Listed in the table are the ionisation energy, minimum direct gap and electron affinity of 12 films that contain aluminium, computed with HSE06@PBE using the GPAW code. The structures themselves come from an earlier relaxation with PBE, not from the method used for the properties.

| crystal | crystal structure | film | ionisation energy (eV) | minimum direct gap (eV) | electron affinity (eV) |
|---|---|---|---|---|---|
| AlInS3(10-10) | R-3 | 5.5 Å | 7.10 | 2.78 | 4.3 |
| HfAl2CdO6(11-20) | P-3m1 | 5.1 Å | 6.96 | 4.02 | 3.0 |
| GaAlN2(11-20) | P3m1 | 4.8 Å | 6.31 | 2.72 | 3.6 |
| AlInP2(11-20) | R3m | 4.1 Å | 6.21 | 2.90 | 3.4 |
| AlP(110) | zinc blende | 15.6 Å | 6.19 | 2.46 | 4.2 |
| Al4As3F3(010) | Cm | 7.9 Å | 6.13 | 2.64 | 3.5 |
| AlGaB2N4(11-20) | P3m1 | 5.8 Å | 5.95 | 3.23 | 2.7 |
| Al2Ga2AsP3(010) | Cm | 9.8 Å | 5.95 | 2.50 | 3.7 |
| AlGaInP3(010) | Imm2 | 6.0 Å | 5.78 | 1.51 | 4.7 |
| AlAs(110) | zinc blende | 16.2 Å | 5.73 | 2.25 | 4.1 |
| Al2SbAs(11-20) | R3m | 6.3 Å | 5.39 | 0.71 | 4.7 |
| AlIn2As3(100) | I-4m2 | 6.4 Å | 5.35 | 1.42 | 4.4 |

As a rule, though not without exceptions, the crystals whose minimum direct gap is larger have a smaller electron affinity. One exception is worth pointing out: AlInS3(10-10) has a larger minimum direct gap than Al2Ga2AsP3(010) (2.78 eV against 2.50 eV), but its electron affinity is larger, 4.3 eV compared with 3.7 eV.